# Minimum direct gap and volume per atom of crystals of space group P3m1 that contain selenium from calculation

For 14 crystals of space group P3m1 that contain selenium, the minimum direct gap and volume per atom were calculated with PBE using Quantum ESPRESSO and are given below. The mean atomic mass is derived from the composition and does not depend on the calculations.

```
crystal      minimum direct gap (eV)  volume per atom (Å³)  mean atomic mass (u)
Zn3CdSe4                       0.759                25.020                    78
HgPbSe2                        0.529                35.238                   141
InSbSe2                        1.065                40.819                    99
LiSbTeSe                       0.976                26.232                    84
Na2Li2Se3S                     0.470                22.218                    41
BaZnSe2                        0.994                34.642                    90
Sc2SeC                         1.155                21.402                    45
Mg3Cd3Se2S4                    1.227                25.807                    58
K2NaNb3Se9                     0.362                27.755                    73
Mg4TeSeS2                      1.329                26.627                    46
ZnCd2Se3                       0.519                27.693                    88
Pb2TeSe                        1.115                40.938                   155
Mg3Zn2CdSe6                    1.202                26.216                    66
Zn6TeSe4S                      0.317                23.896                    72
```

The volume per atom and the mean atomic mass tend to rise together: a larger volume per atom usually comes with a higher mean atomic mass. The tendency fails for Mg4TeSeS2 and Zn3CdSe4. Although Mg4TeSeS2 has the larger volume per atom, 26.627 Å³ against 25.020 Å³, its mean atomic mass of 46 u is lower than the 78 u of Zn3CdSe4. With nearly equal volume per atom, 35.238 Å³ for HgPbSe2 and 34.642 Å³ for BaZnSe2, the two crystals still differ clearly in mean atomic mass, 141 u compared with 90 u.

Volumes from PBE tend to be slightly larger than measured ones, which makes the densities slightly too low. Some of these crystals exist only on paper, and calculations of this kind do not show which of them can be made.